Computed ionisation energy, band gap and electron affinity in films that contain strontium

Shown below are 10 films that contain strontium with their ionisation energy, band gap and electron affinity. All values were calculated with HSE06 using the unnamed plane-wave code. The calculations start from structures that had already been relaxed with PBEsol.

| crystal | crystal structure | film | ionisation energy (eV) | band gap (eV) | electron affinity (eV) |
|---|---|---|---|---|---|
| SrCaTi2O6(100) | I-42m | 5.4 Å | 6.603 | 4.9 | 1.7 |
| Sr3P2(10-10) | P-3m1 | 13.2 Å | 3.657 | 0.4 | 3.3 |
| BaSrBiCl(110) | P4/mmm | 6.6 Å | 3.626 | 1.3 | 2.4 |
| SrO2(100) | – | 10 Å, O at the surface | 5.106 | 4.0 | 1.1 |
| SrCdSnH2(11-20) | P3m1 | 11.9 Å | 4.462 | 0.7 | 3.8 |
| SrTiO3(100) | I4/mcm | 11.0 Å | 7.283 | 4.1 | 3.2 |
| BaSrCu2O3(100) | – | 13 Å, Sr at the surface | 4.878 | 3.2 | 1.7 |
| Sr2ZnAsP(100) | Cmc2_1 | 8.4 Å | 3.414 | 1.2 | 2.2 |
| Sr2ZrHfO6(100) | I4/m | 5.7 Å | 6.217 | 4.9 | 1.3 |
| Sr2SeO3(100) | – | 10 Å, Se at the surface | 5.729 | 2.7 | 3.1 |

Crystals with a larger band gap tend to have a smaller electron affinity. One counterexample is SrTiO3(100), whose band gap of 4.1 eV is larger than that of Sr2ZnAsP(100) (1.2 eV), although its electron affinity, 3.2 eV, is larger than the 2.2 eV of Sr2ZnAsP(100). SrCaTi2O6(100) is another exception: it has the larger band gap (4.9 eV against 4.0 eV for SrO2(100)), yet its electron affinity is larger, at 1.7 eV compared with 1.1 eV.